Crystals of three elements: c-axis Drude plasma energy, basal-plane product of resistivity and mean free path and formation energy

This table lists the c-axis Drude plasma energy, basal-plane product of resistivity and mean free path and formation energy of 6 crystals of three elements. The values were calculated with PBEsol in VASP 6.6.1.

```
crystal            c-axis Drude plasma energy (eV)  basal-plane product of resistivity and mean free path (×10⁻¹⁶ Ω m²)  formation energy (eV/atom)
AlCuPt2 (P3m1)                                3.43                                                                  9.0                       -0.33
Zr2AlRu3 (P-3m1)                              4.87                                                                 19.6                       -0.68
SrAg2Ge2 (I4/mmm)                             6.48                                                                 17.7                       -0.38
HfTaC2 (R-3m)                                 6.49                                                                 10.4                       -0.90
Ir2SiGe (P4/mmm)                              7.15                                                                 10.3                       -0.28
Ta2VMo3 (P4/mmm)                              7.30                                                                  6.4                       -0.14
```

In most cases, a larger basal-plane product of resistivity and mean free path goes with a lower formation energy. The trend does not hold for Zr2AlRu3 and HfTaC2. Zr2AlRu3 has a basal-plane product of resistivity and mean free path of 19.6 ×10⁻¹⁶ Ω m², while HfTaC2 has 10.4 ×10⁻¹⁶ Ω m². However, Zr2AlRu3 has a formation energy of -0.68 eV/atom, which is higher than the -0.90 eV/atom of HfTaC2. HfTaC2 has a basal-plane product of resistivity and mean free path of 10.4 ×10⁻¹⁶ Ω m², and Ir2SiGe has 10.3 ×10⁻¹⁶ Ω m². These are nearly the same. Their values of formation energy, -0.90 eV/atom and -0.28 eV/atom, are clearly different. Among these crystals, the formation energy is highest for Ta2VMo3, with -0.14 eV/atom. It is lowest for HfTaC2, with -0.90 eV/atom.